**Crystals that contain silicon: formation energies**

Calculations with PBE in VASP give the formation energies shown here. The set holds 19 crystals that contain silicon. One column is different. The mean atomic mass comes from the formula, not from the calculations.

| crystal | structure | formation energy (eV/atom) | mean atomic mass (u) |
|---|---|---|---|
| Li2ZnSi3 | P3m1 | −0.13 | 27.25 |
| HfTiW2Si4 | Pmm2 | −0.24 | 88.30 |
| CaIrSi3 | I4mm | −0.63 | 63.31 |
| Y4Fe9Si3Ge2 | R-3m | −0.42 | 60.43 |
| Ho4Ni2Pt5Si2 | Pbam | −0.97 | 139.13 |
| BaAlCdSi2 | P3m1 | −0.12 | 66.58 |
| SiCO4 | I-4 | −1.83 | 17.35 |
| CoNiRu2Si8 | P4mm | −0.35 | 45.37 |
| Si6Ge5Sn2C3 | C2 | 0.45 | 50.32 |
| Si3Ge2Sn2C3 | R3m | 0.47 | 50.30 |
| Ni2SiGe | P2_1 | −0.27 | 54.53 |
| Al13Fe4Si4 | F-43m | −0.22 | 32.69 |
| Ru4SiSn3 | R3 | −0.11 | 98.56 |
| Pd4Pt2SiGe2 | Pm | −0.54 | 109.91 |
| Ta2ZnSi | Pmmm | −0.07 | 113.84 |
| SiSe2 | I-42d | −0.42 | 62.01 |
| Si5Sn7 | Cm | 0.14 | 80.95 |
| Li2Ni3Si | P4_332 | −0.34 | 36.34 |
| Ca3MnAl2Si3 | P6_3/mmc | −0.30 | 34.82 |

Formation energy spans from −1.83 eV/atom for SiCO4 to 0.47 eV/atom for Si3Ge2Sn2C3. So Si3Ge2Sn2C3 has the highest formation energy and SiCO4 the lowest formation energy. No clear link between formation energy and mean atomic mass appears here. Of the crystals listed, 4 contain tin. On average their formation energy is 0.24 eV/atom, against −0.46 eV/atom for the rest.